# A comparison of work function and density of states near the Fermi level for films with (110) faces that contain carbon

For this report, the work function and density of states near the Fermi level of 10 films with (110) faces that contain carbon were calculated with PBEsol using SIESTA 5.4.2, and the results are collected in the following table. Before these calculations, the structures of the crystals had been relaxed with a different method, PBE.

| crystal | crystal structure | film | work function (eV) | DOS within 0.2 eV of the Fermi level (states/eV per atom) |
|---|---|---|---|---|
| V2BC(110) | – | 8 Å, V at the surface | 4.6 | 0.43 |
| NbVBC(110) | – | 8 Å, Nb at the surface | 4.1 | 0.37 |
| TaVC2(110) | P4/mmm | 10.9 Å | 3.8 | 0.53 |
| TaNbC2(110) | P4/mmm | 6.7 Å | 3.5 | 0.40 |
| CaGa2C2(110) | P2/m | 10.2 Å | 3.2 | 0.24 |
| HfTiCN(110) | P4/mmm | 6.7 Å | 3.0 | 0.31 |
| HfTi2CN2(110) | I4/mmm | 6.6 Å | 3.0 | 0.29 |
| Nb6C5(110) | C2/m | 13.6 Å | 2.8 | 0.44 |
| Hf6C5(110) | C2/m | 9.4 Å | 2.4 | 0.41 |
| LaC2(110) | – | 14 Å, La at the surface | 2.4 | 0.32 |

If the table is split into the 3 crystals that contain vanadium and the others, the mean work function is 4.2 eV for the first group and 2.9 eV for the second. Comparing the work function with the density of states near the Fermi level, no clear relation between the two can be seen for these crystals.